# Maximum atomic spin moments across a set of crystals that contain iron

For 10 crystals that contain iron, we calculated the maximum atomic spin moments with PBEsol+U, running VASP 6.6.1. Here is what came out. All geometries come from an earlier relaxation with r2SCAN. The mean atomic mass needs no calculation, since the formula fixes it.

```
crystal	structure	max. spin moment of an atom (μB)	mean atomic mass (u)
LuFe2BiO6	P4/mmm	4.51	59.2
RbFeF4	P4/mmm	4.39	36.2
Fe2O3	R-3c	4.33	31.9
BiFeO3	R3c	4.27	62.6
FeOF	Pmn2_1	4.22	30.3
FeRuBi2O6	R-3m	4.19	67.1
La2TiFeO6	Fm-3m	4.12	47.8
RbFeCl3	P6_3/mmc	3.75	49.5
KFeSe2	C2/c	3.61	63.2
NaY2FeO6	R-3	3.06	35.3
```

We see no clear relation between the mean atomic mass and the maximum atomic spin moment in this table.